Results for point defects in crystals that contain niobium: outward shift of the neighbours and density of states near the Fermi level

We calculated outward shift of the neighbours and density of states near the Fermi level for 17 point defects in crystals that contain niobium. The runs used PBEsol in the unnamed plane-wave code. Results are in the table.

```
crystal     crystal structure                                                               defect  mean outward shift of neighbours (Å)  DOS within 0.4 eV of the Fermi level (states/eV per atom)
NbAsP                    C2/m                                   Nb-on-P antisite, cell of 36 atoms                                  0.27                                                        0.2
Nb3ReSe8                    –                    Se vacancy (site 3 of 4), sheet, cell of 35 atoms                                  0.16                                                        0.4
NbN                   WC type                                         Nb vacancy, cell of 35 atoms                                  0.11                                                        0.2
TiNbCN                    R3m                                          N vacancy, cell of 27 atoms                                  0.07                                                        0.4
NbVN2                     P-6                     Nb-on-V antisite (site 2 of 3), cell of 36 atoms                                  0.04                                                        0.2
Nb2C                CdI2 type  C vacancy, −1% biaxial strain in the (0001) plane, cell of 26 atoms                                  0.04                                                        0.6
Nb3Ir                   Pm-3n                                  Nb-on-Ir antisite, cell of 32 atoms                                  0.02                                                        0.8
NbMo2               CdI2 type                                  Nb-on-Mo antisite, cell of 27 atoms                                  0.02                                                        0.6
Nb3Ag                    P2/m                    Ag-on-Nb antisite (site 1 of 2), cell of 32 atoms                                  0.02                                                        0.8
TaNbN2                  P-6m2                                  Nb-on-Ta antisite, cell of 48 atoms                                  0.01                                                        0.2
TiTa2Nb2N5             I4/mmm                                         Ta vacancy, cell of 49 atoms                                  0.00                                                        0.4
Nb5C2N3                 P-6m2                                    N-on-C antisite, cell of 40 atoms                                  0.00                                                        0.4
ZrTa2Nb3N6                 Cm                  N vacancy (next to 5 Nb and 1 Zr), cell of 35 atoms                                  0.00                                                        0.3
Ta5NbN6                    Pm                            N vacancy (site 6 of 6), cell of 23 atoms                                 −0.01                                                        0.2
Hf2Ta3NbN6              P-6m2                                  Ta-on-Hf antisite, cell of 48 atoms                                 −0.03                                                        0.3
TiNbAl12W2             I4/mmm      Al vacancy (next to 8 Al, 1 Nb, 1 Ti and 2 W), cell of 31 atoms                                 −0.06                                                        0.3
Nb                        bcc                                         Nb vacancy, cell of 31 atoms                                 −0.14                                                        1.2
```

The outward shift of the neighbours ranges from −0.14 Å for the Nb vacancy in Nb to 0.27 Å for the Nb-on-P antisite in NbAsP. There is no clear trend between the outward shift of the neighbours and the density of states near the Fermi level here.